**Calculated mean nearest-neighbour distance, density and minimum direct gap for crystals of space group Imm2**

For 7 crystals of space group Imm2, mean nearest-neighbour distance, density and minimum direct gap were computed with revPBE+D3, using SIESTA, and are collected below. The mean atomic mass follows from the formula alone and is not an output of the runs.

| crystal | mean nearest-neighbour distance (Å) | density (g/cm³) | minimum direct gap (eV) | mean atomic mass (u) |
|---|---|---|---|---|
| AlB3N4 | 1.51 | 2.507 | 2.78 | 14.4 |
| ZnCd2Hg2S5 | 2.49 | 5.836 | 0.81 | 85.2 |
| Zn3Be2Te4Se | 2.49 | 5.445 | 1.92 | 80.4 |
| Cd3SeS2 | 2.55 | 5.052 | 1.14 | 80.1 |
| Mg2Zn3Te4Se | 2.63 | 4.804 | 1.78 | 83.4 |
| Zn3Hg2Te4Se | 2.64 | 6.723 | 0.57 | 118.7 |
| Zn3Cd2Te4Se | 2.64 | 5.713 | 1.07 | 101.0 |

Range of minimum direct gap: from 0.57 eV for Zn3Hg2Te4Se up to 2.78 eV for AlB3N4. On the whole, minimum direct gap and density move in opposite directions. Where the minimum direct gap is larger, the density is mostly lower. Compared with Cd3SeS2, Zn3Be2Te4Se has a larger minimum direct gap, 1.92 eV against 1.14 eV, and nevertheless a higher density, 5.445 g/cm³ against 5.052 g/cm³. Among the 3 crystals that contain cadmium, the mean minimum direct gap comes to 1.01 eV, while the others have a mean of 1.76 eV.